For 15 crystals that contain bromine, we calculated the band gaps with HSE06 in VASP 6.6.1, and the results are gathered in the table below. The crystal structures were not relaxed with the same method. That step had already been done with PBEsol. The mean atomic mass follows from the formula and does not depend on the calculations.

| crystal | mean atomic mass (u) | band gap (eV) |
|---|---|---|
| CsSnI2Br (P4/mmm) | 117.1 | 0.7 |
| Li2CuBr3 (P-3m1) | 52.9 | 3.9 |
| CsTiTlBr6 (P3m1) | 96.1 | 2.7 |
| KInBrCl (P4mm) | 67.3 | 3.3 |
| AgBr (rock salt) | 93.9 | 2.0 |
| CuAg2Br3 (P-3m1) | 86.5 | 1.7 |
| Na2CuBr3 (P-3m1) | 58.2 | 3.2 |
| Cu4I3Br (P-43m) | 89.3 | 2.5 |
| Cs2InAgBrCl5 (I4mm) | 74.6 | 2.0 |
| Zn2CdBr4F2 (I4/mmm) | 66.8 | 2.9 |
| BaBiSe2Br (I4mm) | 116.8 | 0.0 |
| Cs2GeSnBr6 (P4/mmm) | 93.7 | 0.3 |
| Cs2Au2Br3Cl3 (Fmm2) | 100.6 | 0.8 |
| Au2BrCl (P3m1) | 127.3 | 1.0 |
| Cs6BrCl5 (Cmmm) | 87.9 | 6.2 |

Cs6BrCl5 has the largest band gap of the table, 6.2 eV. At the other end is BaBiSe2Br, with 0.0 eV. Crystals with a larger band gap mostly have a lower mean atomic mass, although this is a tendency rather than a strict rule. An exception appears with CsTiTlBr6 and CuAg2Br3. The mean atomic mass of CsTiTlBr6 is higher (96.1 u, against 86.5 u for CuAg2Br3), even though CsTiTlBr6 has the larger band gap (2.7 eV, against 1.7 eV). Likewise, Cs6BrCl5 and Zn2CdBr4F2 do not follow the tendency. With 6.2 eV, the band gap of Cs6BrCl5 is larger than the 2.9 eV of Zn2CdBr4F2, but its mean atomic mass of 87.9 u is higher than the 66.8 u found for Zn2CdBr4F2.